Computed mean nearest-neighbour distance, Poisson's ratio and bulk modulus across crystals of three elements

Here we present mean nearest-neighbour distance, Poisson's ratio and bulk modulus for 8 crystals of three elements, all calculated with SG4 in VASP.

```
crystal           structure  mean nearest-neighbour distance (Å)  Poisson's ratio  bulk modulus (GPa)
MgGeN2                I-42d                                 1.92           0.2893              158.28
MgGa2O4              spinel                                 1.98           0.3086              175.87
BaZrO3     cubic perovskite                                 2.26           0.2486              161.97
Ga2In5As7               R3m                                 2.55           0.2991               58.87
Hg2SeS                P-4m2                                 2.58           0.3824               54.63
Ga3InSb4              P-43m                                 2.67           0.2841               49.14
In2SbAs                Pmm2                                 2.69           0.3032               48.63
SnPb3Te4              Pm-3m                                 3.19           0.2503               46.84
```

The bulk modulus ranges from 46.84 GPa for SnPb3Te4 to 175.87 GPa for MgGa2O4. The mean nearest-neighbour distance and the bulk modulus broadly move in opposite directions: where the mean nearest-neighbour distance is larger, the bulk modulus is mostly lower. The trend does not hold for MgGa2O4 and MgGeN2. Although MgGa2O4 has the larger mean nearest-neighbour distance (1.98 Å versus 1.92 Å), its bulk modulus of 175.87 GPa is higher than the 158.28 GPa of MgGeN2.